This table collects calculated basal-plane thermal expansion coefficient at 300 K, density and bulk modulus for 8 crystals of space group P-6m2, obtained with PBEsol in Quantum ESPRESSO.

```
crystal  basal-plane thermal expansion coefficient at 300 K (×10⁻⁶/K)  density (g/cm³)  bulk modulus (GPa)
TiVC2                                                             3.8            4.647                 232
TiNbC2                                                            2.8            5.533                 232
SiC                                                               2.2            3.054                 200
LaScO3                                                            8.0            4.210                 116
Al3Rh                                                            16.7            5.046                 111
SiGe                                                              3.6            3.942                  82
BaAgAs                                                           12.5            6.562                  53
BaLiAs                                                           17.0            4.616                  37
```

Crystals with a larger basal-plane thermal expansion coefficient at 300 K mostly have a lower bulk modulus. An exception is LaScO3, whose basal-plane thermal expansion coefficient at 300 K of 8.0 ×10⁻⁶/K is larger than that of SiGe (3.6 ×10⁻⁶/K), while its bulk modulus, 116 GPa, is higher than that of SiGe, 82 GPa. The 3 crystals that contain carbon have a mean bulk modulus of 221 GPa, while the others have one of 80 GPa.